Using VASP with r2SCAN, we computed volume per atom and density for 17 crystals that contain arsenic. The values follow.

```
crystal             volume per atom (Å³)  density (g/cm³)
ScAs (zinc blende)                 28.32            3.515
Al3As2N (P3m1)                     18.33            3.697
Al3GaSbAs3 (Amm2)                  24.48            4.216
Al5Ga3As8 (Cm)                     22.83            4.289
Be6BiAsP2 (Fmm2)                   15.11            4.396
Al4In3As6N (R3m)                   23.32            4.659
In4AsP3 (P-4m2)                    26.40            4.931
In6SbAs2P3 (Cm)                    28.09            5.190
Ga2In2SbAs3 (P3m1)                 27.23            5.455
Cd2GeSnAs4 (I-4)                   26.84            5.535
RbHg2AsSe (I-4m2)                  34.30            6.203
Bi3AsSe3 (R3m)                     33.91            6.567
NiAs2 (Pa-3)                       15.81            7.299
TaNbAs4 (Cm)                       18.14            8.751
NiPtAs4 (P2_1/c)                   17.02            8.998
Ni2BiAs (P-6m2)                    16.72            9.965
HfAs (rock salt)                   19.59           10.740
```

Here the density and the volume per atom are not clearly related. Density is mean atomic mass over volume per atom. For masses in u and volumes in Å³, the factor 1.6605 converts the result to g/cm³. With 10.740 g/cm³, HfAs tops the table in density. At the bottom is ScAs, with 3.515 g/cm³.